### Table of band gap and volume per atom for crystals that contain sodium

In this exercise we work with 19 crystals that contain sodium, whose band gap and volume per atom were computed at the PBE level in CP2K. Keep in mind that the mean atomic mass follows from the formula alone.

| crystal | structure | mean atomic mass (u) | band gap (eV) | volume per atom (Å³) |
|---|---|---|---|---|
| Na3ScI6 | Fm-3m | 88 | 2.129 | 42.594 |
| Na2PdI6 | I4/mmm | 102 | 0.000 | 38.400 |
| Na2YAgBr6 | Fm-3m | 72 | 2.507 | 35.051 |
| NaAg4I5 | C2/m | 109 | 1.287 | 30.724 |
| NaMgSb | P4/nmm | 56 | 0.927 | 28.424 |
| NaLaTi2Se6 | P4/mmm | 73 | 0.000 | 25.140 |
| K2Na2Pb2PN3 | Fmm2 | 61 | 0.000 | 24.236 |
| KNaLi2Se2 | P4mm | 39 | 2.130 | 22.868 |
| Na2TaNbS6 | R3 | 51 | 0.898 | 21.980 |
| NaLaTi2S6 | P4/mmm | 45 | 0.000 | 21.388 |
| Na8SO3 | Pm-3m | 22 | 1.728 | 16.831 |
| NaBiO2 | C2/c | 66 | 0.978 | 16.160 |
| NaTaSO2 | P4/mmm | 54 | 1.403 | 15.400 |
| NaLiV2O6 | C2/c | 23 | 3.033 | 14.291 |
| NaLaHf2O6 | P4/mmm | 61 | 3.576 | 13.625 |
| Na4IrO4 | I4/m | 39 | 0.000 | 13.564 |
| NaNbO3 | P4/mbm | 33 | 1.577 | 12.237 |
| NaAgPdH4 | I-4m2 | 34 | 0.240 | 11.872 |
| NaLi7HfO6 | P1 | 23 | 4.657 | 9.743 |

As a rule, though not without exceptions, a higher mean atomic mass goes together with a larger volume per atom in this table. Compare NaLaHf2O6 with KNaLi2Se2. With 61 u against 39 u, NaLaHf2O6 has the higher mean atomic mass, and still its volume per atom is smaller: 13.625 Å³ against 22.868 Å³. We find a further exception in Na4IrO4 and Na8SO3. Although Na4IrO4 has the higher mean atomic mass of the two, 39 u compared with 22 u, its volume per atom (13.564 Å³) is smaller than that of Na8SO3 (16.831 Å³). Splitting the table helps. For the 3 crystals that contain iodine, the mean volume per atom is 37.239 Å³, and for the remaining ones it is 18.926 Å³.